**Band gaps of crystals with the zinc-blende structure**

14 crystals with the zinc-blende structure were calculated with G0W0@PBE in VASP 6.6.1. The table gives their band gaps. The calculations used structures previously relaxed with PBE. The mean atomic mass is derived from the composition alone, not from the calculations.

```
crystal,mean atomic mass (u),band gap (eV)
RuGe,86.85,0.358
ZrC,51.62,0.665
CuBr,71.72,1.236
CuCl,49.50,1.451
AgI,117.39,2.335
AgBr,93.89,2.413
AgCl,71.66,2.816
MgTe,75.95,3.576
TlI,165.64,4.245
TlBr,142.14,4.774
MgS,28.18,5.006
TlCl,119.91,5.186
MgO,20.15,5.500
NaCl,29.22,7.977
```

- The band gap and the mean atomic mass do not follow each other in any clear way here.
- Down one group, with only one element changed, the band gap falls at each step: AgCl 2.816 eV, AgBr 2.413 eV, AgI 2.335 eV.
- Of all entries, NaCl reaches the largest band gap (7.977 eV), while RuGe has the smallest (0.358 eV).